We calculated mean nearest-neighbour distance and density for 7 crystals of space group R3m. All values come from PBEsol calculations carried out in the unnamed plane-wave code.

```json
[
  {"crystal": "Al3InSb3As", "mean nearest-neighbour distance (Å)": 2.5867, "density (g/cm³)": 4.60},
  {"crystal": "Si3GeSn4", "mean nearest-neighbour distance (Å)": 2.5547, "density (g/cm³)": 4.82},
  {"crystal": "Ga5Sb2P3", "mean nearest-neighbour distance (Å)": 2.4239, "density (g/cm³)": 4.88},
  {"crystal": "ZnCd3SeS3", "mean nearest-neighbour distance (Å)": 2.4223, "density (g/cm³)": 5.00},
  {"crystal": "In5As3N2", "mean nearest-neighbour distance (Å)": 2.3533, "density (g/cm³)": 6.07},
  {"crystal": "SrNb3O6", "mean nearest-neighbour distance (Å)": 2.1090, "density (g/cm³)": 6.53},
  {"crystal": "Ti2NbCr2N5", "mean nearest-neighbour distance (Å)": 2.0684, "density (g/cm³)": 6.53}
]
```

On the whole, density and mean nearest-neighbour distance move in opposite directions here: where the density is higher, the mean nearest-neighbour distance is mostly smaller.